**Crystals of four elements: density, effective electron mass and mean nearest-neighbour distance**

This table holds density, effective electron mass and mean nearest-neighbour distance of 17 crystals of four elements. None of it is measured. I calculated everything with PBE in VASP. The mean atomic mass follows from the formula alone.

<table>
<tr><th>crystal</th><th>density (g/cm³)</th><th>mean atomic mass (u)</th><th>electron mass (mₑ)</th><th>mean nearest-neighbour distance (Å)</th></tr>
<tr><td>Li6AsPO8 (Pm)</td><td>2.755</td><td>17</td><td>0.8</td><td>1.7611</td></tr>
<tr><td>ZrSiSnO6 (P2)</td><td>2.984</td><td>37</td><td>1.1</td><td>1.7750</td></tr>
<tr><td>ScAl4BN6 (P3m1)</td><td>3.255</td><td>21</td><td>1.4</td><td>1.8381</td></tr>
<tr><td>W2GeSnO10 (Pm)</td><td>4.699</td><td>51</td><td>0.7</td><td>1.8639</td></tr>
<tr><td>Li2TaVO6 (R-3)</td><td>5.605</td><td>34</td><td>0.6</td><td>1.9210</td></tr>
<tr><td>ScZnAlO4 (R3m)</td><td>4.287</td><td>29</td><td>0.4</td><td>1.9471</td></tr>
<tr><td>LuBe2N2Cl (P-6m2)</td><td>6.168</td><td>43</td><td>0.9</td><td>1.9928</td></tr>
<tr><td>Hf2GeSnO8 (Cmm2)</td><td>7.840</td><td>56</td><td>0.4</td><td>2.0000</td></tr>
<tr><td>Sr2GaSbO6 (I4/m)</td><td>6.049</td><td>46</td><td>0.3</td><td>2.1271</td></tr>
<tr><td>Sr3CdPtO6 (R-3c)</td><td>6.837</td><td>61</td><td>0.4</td><td>2.2282</td></tr>
<tr><td>ZnAg2SiS4 (I-42m)</td><td>4.268</td><td>55</td><td>0.2</td><td>2.2884</td></tr>
<tr><td>AlInCu2Se4 (P-3m1)</td><td>4.855</td><td>73</td><td>0.1</td><td>2.3747</td></tr>
<tr><td>ZrAg2WS6 (R3)</td><td>5.437</td><td>68</td><td>0.5</td><td>2.3915</td></tr>
<tr><td>Cs2NaLaF6 (Fm-3m)</td><td>4.312</td><td>54</td><td>0.5</td><td>2.5338</td></tr>
<tr><td>Mg2Zn3Cd2Te7 (R3m)</td><td>4.919</td><td>97</td><td>0.1</td><td>2.7360</td></tr>
<tr><td>CsCaI2Cl (P4/mmm)</td><td>3.581</td><td>92</td><td>0.6</td><td>3.1676</td></tr>
<tr><td>CsKSn2I6 (P4/mmm)</td><td>3.917</td><td>117</td><td>0.1</td><td>3.3931</td></tr>
</table>

The mean nearest-neighbour distance is largest for CsKSn2I6, with 3.3931 Å, and smallest for Li6AsPO8, with 1.7611 Å. A larger mean nearest-neighbour distance tends to go with a higher mean atomic mass, though not in every case. One exception: Cs2NaLaF6 has a larger mean nearest-neighbour distance than Sr3CdPtO6, 2.5338 Å against 2.2282 Å, but its mean atomic mass is lower, 54 u against 61 u. I see one more departure in ScZnAlO4 and ZrSiSnO6. Although ScZnAlO4 has the larger mean nearest-neighbour distance at 1.9471 Å (ZrSiSnO6: 1.7750 Å), the mean atomic mass of ScZnAlO4 is lower, at 29 u compared with 37 u for ZrSiSnO6.